For 14 point defects in crystals that contain aluminium we compute the change in volume per atom, distance to the site's neighbours and maximum gap near the Fermi level with PBEsol, using VASP, and collect the results in the table below.

| crystal | crystal structure | defect | change in volume (%) | mean distance to neighbours (Å) | max. gap near the Fermi level (eV) |
|---|---|---|---|---|---|
| Al2O3 | C2/m | 12.5% Si | 1.1 | 1.728 | 3.870 |
| AlBO3 | R-3c | Ge-doped, cell of 40 atoms | 3.5 | 1.785 | 3.424 |
| ScAl2InO6 | R3 | 12.5% Si | −0.7 | 1.818 | 2.966 |
| Al5InN6 | P3m1 | 6.67% Mg | 0.8 | 2.057 | 1.898 |
| YScAl2N4 | R-3m | C-doped, cell of 32 atoms | 0.8 | 2.235 | 0.327 |
| Al5Sb2P3 | I-4m2 | 4% Zn | −0.3 | 2.399 | 0.740 |
| AlGa2SbAs2 | Pmn2_1 | Ge-doped, cell of 24 atoms | −1.9 | 2.469 | 0.236 |
| AlCuCl4 | P-42c | Hg-doped, cell of 24 atoms | 4.6 | 2.499 | 2.090 |
| AlInAs2 | P-4m2 | Mg-doped, cell of 32 atoms | −0.4 | 2.574 | 0.751 |
| Al2CdSe4 | I4_1/amd | Hg-doped, cell of 28 atoms | 0.2 | 2.613 | 1.057 |
| Al2InAsP2 | P3m1 | Se-doped, cell of 24 atoms | 0.9 | 2.632 | 1.071 |
| AlIn3As2P2 | Cmm2 | Sn-doped, cell of 32 atoms | 1.5 | 2.694 | 0.245 |
| GaAlP2 | R3m | Te-doped, +4.5% biaxial strain in the (0001) plane, cell of 28 atoms | 0.4 | 2.706 | 0.734 |
| Al2GaIn2Sb5 | Imm2 | Cd-doped, cell of 30 atoms | −0.4 | 2.762 | 0.215 |

Cd-doped Al2GaIn2Sb5 shows the largest distance to the site's neighbours in the table (2.762 Å), while Al2O3 with 12.5% Si shows the smallest (1.728 Å). The table shows a general tendency for the maximum gap near the Fermi level to drop as the distance to the site's neighbours grows. One exception concerns Se-doped Al2InAsP2 and C-doped YScAl2N4: Se-doped Al2InAsP2 has the larger distance to the site's neighbours, 2.632 Å compared with 2.235 Å, but its maximum gap near the Fermi level, 1.071 eV, is larger than the 0.327 eV of C-doped YScAl2N4.